The table covers 9 films that contain thallium. Each row gives the minimum direct gap, surface energy and ionisation energy as calculated with PBEsol in GPAW.

| crystal | crystal structure | film | minimum direct gap (eV) | surface energy (J/m²) | ionisation energy (eV) |
|---|---|---|---|---|---|
| GaTlTe2(101) | I4/mcm | 7.9 Å | 1.11 | 0.4 | 4.7 |
| TlCuSe2(110) | I-42d | 4.1 Å | 0.26 | 0.3 | 4.9 |
| Tl2BiSbSe4(010) | C2/m | 4.2 Å | 1.57 | 0.2 | 4.9 |
| InTlS2(11-20) | P6_3/mmc | 3.8 Å | 1.98 | 0.2 | 5.7 |
| NaTlGeF6(110) | F-43m | 8.8 Å | 5.26 | 0.2 | 7.5 |
| TiTl2F6(11-20) | P-3m1 | 11.8 Å | 3.71 | 0.2 | 7.6 |
| KTlCl2(10-10) | P-3m1 | 15.0 Å | 3.58 | 0.1 | 6.1 |
| CsTlICl(110) | P4mm | 10.2 Å | 2.70 | 0.1 | 4.9 |
| YTlBr4(010) | Cmmm | 15.7 Å | 2.76 | 0.0 | 6.4 |

There is a tendency for the minimum direct gap to be larger where the ionisation energy is higher. An exception to this is TlCuSe2(110) compared with GaTlTe2(101). Its ionisation energy is higher (4.9 eV against 4.7 eV), and still its minimum direct gap (0.26 eV) is smaller than that of GaTlTe2(101) (1.11 eV). The minimum direct gap ranges from 0.26 eV for TlCuSe2(110) up to 5.26 eV for NaTlGeF6(110).